Listed here are 9 sheets that contain sulfur with their interlayer binding energy, mean nearest-neighbour distance and layer spacing, calculated with PET-OMAD-S+D3(BJ) in UPET.

| crystal | form | binding energy of the two layers (J/m²) | mean nearest-neighbour distance (Å) | layer spacing (Å) |
|---|---|---|---|---|
| SiSeS | turned 180°, Se over Se | 0.53 | 2.35 | 5.675 |
| MoS2 | turned 180°, S over Mo | 0.84 | 2.38 | 5.847 |
| SnS2 | turned 180°, S over S | 0.29 | 2.56 | 6.370 |
| WS2 | turned 180°, S over S | 0.62 | 2.39 | 6.456 |
| WTeS | parallel, S over Te | 0.73 | 2.50 | 6.854 |
| In2SeS | turned 180°, S over In | 0.46 | 2.57 | 7.989 |
| GaInS2 | turned 180°, S over S | 0.30 | 2.42 | 8.345 |
| In2S3 | parallel, S over a deeper S | 0.53 | 2.56 | 8.566 |
| Bi2S3 | parallel, S over Bi | 0.51 | 2.75 | 9.058 |

The mean nearest-neighbour distance and the layer spacing tend to rise together. SnS2 and GaInS2 go against this tendency. The mean nearest-neighbour distance of SnS2 is larger (2.56 Å against 2.42 Å), yet its layer spacing is smaller (6.370 Å against 8.345 Å). With almost equal mean nearest-neighbour distances (2.56 Å and 2.57 Å), SnS2 and In2SeS still differ in layer spacing: 6.370 Å against 7.989 Å. The mean layer spacing is 8.300 Å over the 3 crystals that contain indium and 6.710 Å over the remaining ones.